I ran PBE calculations in VASP 6.6.1 for 9 crystals of space group P4_122, and the table collects the resulting density and volume per atom. No calculation lies behind the mean atomic mass. The formula fixes it.

| crystal | density (g/cm³) | volume per atom (Å³) | mean atomic mass (u) |
|---|---|---|---|
| P | 2.13 | 24.2 | 31.0 |
| Sn | 5.48 | 36.0 | 118.7 |
| Si | 2.37 | 19.7 | 28.1 |
| Ge | 5.11 | 23.6 | 72.6 |
| B | 2.40 | 7.5 | 10.8 |
| SiO2 | 2.26 | 14.7 | 20.0 |
| Ta3Mo | 15.12 | 17.5 | 159.7 |
| MgH2 | 0.70 | 20.8 | 8.8 |
| C | 3.38 | 5.9 | 12.0 |

The density and the mean atomic mass largely move in step: the higher the one, the higher the other, as a rule. B and P break the pattern. With 2.40 g/cm³, B has the higher density (against 2.13 g/cm³ for P), while its mean atomic mass of 10.8 u is lower than the 31.0 u of P. Why is P less dense than B when its atoms weigh more? They are spread out more, at 24.2 Å³ per atom compared with 7.5 Å³. Density is simply the mean atomic mass divided by the volume per atom, and here the volume wins. Ta3Mo has the highest density here (15.12 g/cm³), while MgH2 sits at the other end with 0.70 g/cm³.